The values below are calculated with PBE in GPAW and cover the work function, surface energy and density of states near the Fermi level of 7 films with (110) faces that contain platinum.

```
crystal	crystal structure	film	work function (eV)	surface energy (J/m²)	DOS within 0.2 eV of the Fermi level (states/eV per atom)
Al2CoPt(110)	P4/mmm	6.4 Å	4.854	1.45	0.48
Ti2ZnPt(110)	P4mm	6.8 Å	4.405	1.59	1.11
CoPt(110)	P4/mmm	9.5 Å	5.056	2.16	1.39
VNiPt(110)	Imm2	4.3 Å	4.824	1.88	0.87
AlPt(110)	CsCl type	19.7 Å	4.776	0.97	0.35
VPt2(110)	Immm	8.9 Å	5.107	1.99	1.20
NiPtSi2(110)	Pmc2_1	9.0 Å	4.784	1.29	0.38
```

The surface energy mostly increases along with the density of states near the Fermi level: a higher density of states near the Fermi level usually comes with a higher surface energy. Ti2ZnPt(110) departs from this trend: its density of states near the Fermi level is higher than that of VNiPt(110) (1.11 states/eV per atom against 0.87 states/eV per atom), yet its surface energy is lower (1.59 J/m² against 1.88 J/m²). With 1.39 states/eV per atom, CoPt(110) tops the table in density of states near the Fermi level, and AlPt(110) comes last with 0.35 states/eV per atom.